### A computational survey of mean nearest-neighbour distance, shear modulus and maximum zone-centre phonon frequency without LO shift in crystals of space group C2

This table collects PET-MAD-S 1.6 results for the mean nearest-neighbour distance, shear modulus and maximum zone-centre phonon frequency without LO shift of 16 crystals of space group C2. I performed the calculations with UPET.

```
crystal      mean nearest-neighbour distance (Å)  shear modulus (GPa)  max. phonon at Γ, no LO shift (cm⁻¹)
HfSi2Ge3N8                                1.7741                   91                                   934
Si2Ge3PbN8                                1.7825                  100                                   950
Al4N3F3                                   1.8576                   85                                   852
TiWBi2O8                                  1.9341                   47                                   786
Si5Ge2C3                                  2.0109                  107                                   713
Sc4N3F3                                   2.0756                   53                                   681
Si5Ge6Sn                                  2.4185                   43                                   401
ZnGa4CdSe8                                2.4200                   24                                   263
ZnAlInTe2S2                               2.4210                   21                                   425
Zn2Al3InSe8                               2.4254                   26                                   380
Nb8AsP7                                   2.5377                   98                                   368
Nb4AsP3                                   2.5458                   97                                   368
TiTaSi3Ge                                 2.5553                  117                                   391
ZrTi3Si4Ge4                               2.5736                   83                                   368
In5As2P3                                  2.5739                   27                                   322
Mg10InTl                                  3.1561                   18                                   255
```

A larger mean nearest-neighbour distance mostly goes along with a lower maximum zone-centre phonon frequency without LO shift in this set. Compare TiTaSi3Ge and ZnGa4CdSe8. The mean nearest-neighbour distance of TiTaSi3Ge is larger (2.5553 Å against 2.4200 Å), but its maximum zone-centre phonon frequency without LO shift is higher (391 cm⁻¹ against 263 cm⁻¹), contrary to the tendency. I find the largest mean nearest-neighbour distance for Mg10InTl and the smallest for HfSi2Ge3N8, at 3.1561 Å and 1.7741 Å respectively.